Calculations with SCAN, run in VASP, gave the formation energy and lattice parameter a of 19 crystals with the half-Heusler structure, which are listed in the table.

```
crystal  formation energy (eV/atom)   a (Å)
LiAgO                       -0.7662  5.3330
CoPtSi                      -0.6498  5.4177
PtRhSi                      -0.9895  5.5728
TiNiGe                      -0.8229  5.5931
PdPtSi                      -0.8335  5.6394
PtSiGe                      -0.0611  5.8245
ZrPtGe                      -1.3223  6.1245
InNiSb                      -0.2094  6.1853
InNiBi                      -0.0312  6.3529
MgAuSn                      -0.6556  6.3722
ThNiSn                      -0.7764  6.5295
LuAuSn                      -1.0649  6.5404
YRuBi                       -0.3361  6.6025
YPdBi                       -1.1311  6.6604
LiInSn                      -0.3471  6.6832
ThPdSn                      -1.0321  6.7445
ThPtSn                      -1.3143  6.7464
InAgSn                       0.0887  6.7538
KInSn                       -0.1722  7.3703
```

The largest lattice parameter a in the table was found for KInSn (7.3703 Å), the smallest lattice parameter a for LiAgO (5.3330 Å). In this table, the formation energy and the lattice parameter a showed no clear relation. Although their formation energy was almost equal, at -0.7662 eV/atom for LiAgO and -0.7764 eV/atom for ThNiSn, the lattice parameter a differed clearly, with 5.3330 Å for LiAgO and 6.5295 Å for ThNiSn.